For 9 point defects in crystals that contain scandium, the substitution energy and density of states near the Fermi level below were computed with PBEsol using Quantum ESPRESSO.

| crystal | crystal structure | defect | substitution energy (eV) | DOS within 0.4 eV of the Fermi level (states/eV per atom) |
|---|---|---|---|---|
| ScHf5 | P-62m | Zr-doped, cell of 36 atoms | 0.062 | 0.84 |
| MgSc2Ga2 | P4/mbm | Pb-doped, cell of 30 atoms | -0.151 | 0.65 |
| ScN | rock salt | Pb-doped, cell of 32 atoms | 7.192 | 0.12 |
| YSc2N3 | P-3m1 | Al-doped, cell of 24 atoms | 2.558 | 0.03 |
| Sc3Ta3Al2N2 | Amm2 | Zn-doped, cell of 30 atoms | 0.267 | 0.57 |
| ScNbSi4 | I4/mmm | Mo-doped, cell of 24 atoms | 0.915 | 0.56 |
| ScZr2InN4 | R3m | Cd-doped, cell of 32 atoms | 0.142 | 0.19 |
| Sc3In | Cu3Au type | Zn-doped, cell of 32 atoms | 0.823 | 1.41 |
| ScTaN2 | P6_3/mmc | C-doped, cell of 32 atoms | 2.295 | 0.15 |

Zn-doped Sc3In has the highest density of states near the Fermi level in the table, 1.41 states/eV per atom, and Al-doped YSc2N3 the lowest, 0.03 states/eV per atom. In most pairs of crystals, the one with the higher density of states near the Fermi level has the lower substitution energy. Compare Zn-doped Sc3In and Pb-doped MgSc2Ga2: the density of states near the Fermi level is 1.41 states/eV per atom against 0.65 states/eV per atom, so higher for Zn-doped Sc3In, but the substitution energy of Zn-doped Sc3In, 0.823 eV, is higher than the -0.151 eV of Pb-doped MgSc2Ga2. The 5 crystals that contain nitrogen have a mean density of states near the Fermi level of 0.21 states/eV per atom, the others one of 0.86 states/eV per atom. Defect energies are for neutral defects, with atoms exchanged with the pure elements.